Crystals that contain lead: calculated volume per atom and density

The volume per atom and density of 18 crystals that contain lead have been calculated with PBE, using VASP. The results are collected in the following table. The mean atomic mass is included for reference and follows from the formula rather than from the calculations.

| crystal | volume per atom (Å³) | mean atomic mass (u) | density (g/cm³) |
|---|---|---|---|
| Li6AlPb5 (P3m1) | 22.46 | 92.05 | 6.8 |
| Mg4SnPbP4 (I-42m) | 21.89 | 54.70 | 4.1 |
| SrHf2PbO6 (I4mm) | 14.37 | 74.78 | 8.6 |
| BaTi2PbO6 (Amm2) | 13.30 | 53.63 | 6.7 |
| SnPbTeSe (Cm) | 31.48 | 133.12 | 7.0 |
| Hg5PbSe6 (P3m1) | 32.36 | 140.33 | 7.2 |
| Pb2Bi2O7 (Fd-3m) | 16.20 | 85.85 | 8.8 |
| MoPb2O5 (C2/m) | 18.59 | 73.79 | 6.6 |
| HgPbSeS (P3m1) | 33.63 | 129.71 | 6.4 |
| ZnPb4Se4S (I4mm) | 28.04 | 124.21 | 7.4 |
| SnPb (zinc blende) | 40.42 | 162.95 | 6.7 |
| ZnPbSeS (P3m1) | 29.19 | 95.90 | 5.5 |
| K2Na2Pb2P3N (Fmm2) | 29.66 | 64.55 | 3.6 |
| SnPb3S4 (Cmmm) | 26.59 | 108.57 | 6.8 |
| Ba4SnPbO8 (Cmmm) | 17.59 | 71.66 | 6.8 |
| Cs2HgPbBr6 (P4/mmm) | 40.09 | 115.30 | 4.8 |
| SrCaPb2O6 (P4/mmm) | 15.54 | 63.81 | 6.8 |
| PbO (rock salt) | 17.92 | 111.60 | 10.3 |

A tendency is seen for the mean atomic mass to rise with the volume per atom: a larger volume per atom mostly goes with a higher mean atomic mass. An exception is found in K2Na2Pb2P3N and PbO: the volume per atom of K2Na2Pb2P3N is larger (29.66 Å³ against 17.92 Å³), yet its mean atomic mass is lower (64.55 u against 111.60 u).

For SnPb and Cs2HgPbBr6, the volumes per atom of 40.42 Å³ and 40.09 Å³ are close, whereas the mean atomic masses, 162.95 u and 115.30 u, are not. The largest volume per atom in the table is found for SnPb (40.42 Å³), the smallest for BaTi2PbO6 (13.30 Å³).